# The mean nearest-neighbour distance, longitudinal speed of sound and elastic constant C44 of crystals of space group Fm-3m

The following table lists 12 crystals of space group Fm-3m together with their mean nearest-neighbour distance, longitudinal speed of sound and elastic constant C44, values that were obtained from PBE calculations carried out in VASP.

```
crystal,mean nearest-neighbour distance (Å),longitudinal speed of sound (km/s),C44 (GPa)
Cs2PbF6,2.3872,1.96,4.3
Rb2TeBr6,2.9984,1.99,5.3
Rb2SnBr6,2.9263,2.02,6.0
K2WCl6,2.6381,2.56,7.4
Cs2RbGaF6,2.2964,3.40,9.8
K2InAgCl6,2.7947,3.53,5.3
Cs2KGaF6,2.2760,3.62,14.3
Li3In,2.8847,3.81,26.6
Ba2BiSbO6,2.2604,5.26,46.4
Ba2YNbO6,2.2311,6.35,67.7
BaCaTi2O6,2.1465,7.94,110.4
Na2NbSbO6,2.1431,8.09,78.2
```

Within this set, Rb2TeBr6 has the largest mean nearest-neighbour distance, at 2.9984 Å, whereas Na2NbSbO6 has the smallest mean nearest-neighbour distance, at 2.1431 Å. Broadly speaking, the mean nearest-neighbour distance falls as the longitudinal speed of sound rises in this set, so that crystals with a higher longitudinal speed of sound mostly show a smaller mean nearest-neighbour distance. An exception can be seen in Li3In compared with Cs2PbF6, since Li3In has a higher longitudinal speed of sound (3.81 km/s as opposed to 1.96 km/s) but a larger mean nearest-neighbour distance (2.8847 Å as opposed to 2.3872 Å).